For 11 crystals that contain copper, the table reports the minimum direct gap, density and volume per atom. These are calculated values: GPAW was used with LDA throughout. The mean atomic mass depends only on the formula and is listed for reference, not as a calculated result.

| crystal | structure | minimum direct gap (eV) | density (g/cm³) | volume per atom (Å³) | mean atomic mass (u) |
|---|---|---|---|---|---|
| CuBO2 | I-42d | 1.2 | 5.7 | 7.729 | 27 |
| AlCuS2 | I-42d | 1.9 | 3.6 | 17.637 | 39 |
| ZnCu2GeS4 | I-42m | 0.4 | 4.6 | 17.674 | 49 |
| CuCl | zinc blende | 0.6 | 4.6 | 17.745 | 49 |
| NbCu3S4 | P-43m | 2.1 | 4.5 | 19.179 | 51 |
| CuBSe2 | I-42d | 1.3 | 6.0 | 16.116 | 58 |
| NaCuTe | P4/nmm | 0.7 | 5.7 | 20.953 | 71 |
| TaCu3Se2S2 | Cmm2 | 2.1 | 6.1 | 20.159 | 74 |
| BaCuSeF | P4/nmm | 1.3 | 6.5 | 19.094 | 75 |
| RbCuPb2Cl6 | P4/mmm | 1.0 | 4.2 | 30.972 | 78 |
| TaCu3Te4 | P-43m | 1.5 | 7.6 | 24.138 | 110 |

There is a tendency, with some exceptions, for the volume per atom to be larger in crystals where the mean atomic mass is higher. Compare CuBSe2 with CuCl. Although CuBSe2 has the higher mean atomic mass (58 u, against 49 u for CuCl), its volume per atom of 16.116 Å³ is smaller than the 17.745 Å³ of CuCl. A further exception is BaCuSeF compared with NaCuTe: BaCuSeF has the higher mean atomic mass (75 u against 71 u), yet its volume per atom of 19.094 Å³ is smaller than the 20.953 Å³ found for NaCuTe. RbCuPb2Cl6 has the largest volume per atom in this set, 30.972 Å³, while CuBO2 has the smallest, 7.729 Å³.